For 19 crystals of space group R3, the table reports the Young's modulus, volume per atom, maximum zone-centre phonon frequency without LO shift and elastic constant C11, computed at the PET-MAD-S 1.6 level in UPET 0.3.1.

| crystal | Young's modulus (GPa) | volume per atom (Å³) | max. phonon at Γ, no LO shift (cm⁻¹) | C11 (GPa) |
|---|---|---|---|---|
| ZrCdAu6Se6 | 38.7 | 25.37 | 238 | 45 |
| Al7As6P | 102.3 | 22.57 | 404 | 132 |
| Li3SI | 35.2 | 21.23 | 461 | 44 |
| Ta3W4 | 217.9 | 16.73 | 165 | 307 |
| Ru4SiSn3 | 170.4 | 16.27 | 349 | 242 |
| Al3Pd4Pb | 124.3 | 15.95 | 303 | 195 |
| Ta3V3GaGe | 180.5 | 15.29 | 293 | 252 |
| Ga3Pd4Si | 130.8 | 14.50 | 318 | 197 |
| Al3GaPd4 | 164.2 | 14.49 | 320 | 222 |
| Ru4SiGe3 | 178.2 | 14.10 | 388 | 263 |
| Hf3Ge3N8 | 67.7 | 13.26 | 836 | 194 |
| MgCdPb2O6 | 141.8 | 13.09 | 571 | 240 |
| Si3Pb3N8 | 125.6 | 12.95 | 941 | 200 |
| Zr3Ge3N8 | 179.4 | 12.57 | 820 | 222 |
| W2MoN3 | 188.2 | 11.85 | 720 | 322 |
| Hf3Si3N8 | 206.2 | 11.58 | 913 | 239 |
| MgCdGe2O6 | 210.3 | 10.47 | 706 | 354 |
| Si3Ge3N8 | 338.5 | 10.36 | 918 | 458 |
| Ga2BN3 | 347.3 | 9.35 | 949 | 422 |

Within the table, the elastic constant C11 is highest for Si3Ge3N8, at 458 GPa, and lowest for Li3SI, at 44 GPa. The Young's modulus and the elastic constant C11 broadly increase together: where the Young's modulus is higher, the elastic constant C11 is usually higher. Hf3Si3N8 and Ru4SiGe3 run against the tendency: with a Young's modulus of 206.2 GPa against 178.2 GPa, Hf3Si3N8 has the higher Young's modulus, whereas its elastic constant C11, 239 GPa against 263 GPa, is lower.

These calculations do not indicate which of the crystals can actually be made. Some of the entries exist only on paper.